Computed volume per atom and band gap of selected crystals that contain cadmium

We calculated the volume per atom and band gap of 12 crystals that contain cadmium with optB88-vdW, using SIESTA 5.4.2. The table shows the results.

```
crystal     structure  volume per atom (Å³)  band gap (eV)
ZnCdO2         P4/mmm                 11.84           0.00
V2CdO6           C2/m                 12.01           2.13
CdF2             Pnma                 12.42           2.80
Mg2Cd3O5         Imm2                 14.86           0.57
LuCd        CsCl type                 23.94           0.00
Cd4Se3S          Pmm2                 24.01           0.00
CdCl2       CdI2 type                 25.21           3.36
In2CdAg2S5       P3m1                 26.98           0.00
ZnCdSe2           R3m                 27.03           0.59
Cd6Se5S            R3                 29.02           0.62
Cd2AsCl           R3m                 29.04           0.00
MgCdTe2         P-4m2                 35.26           1.40
```

No clear connection between the volume per atom and the band gap can be seen in this table.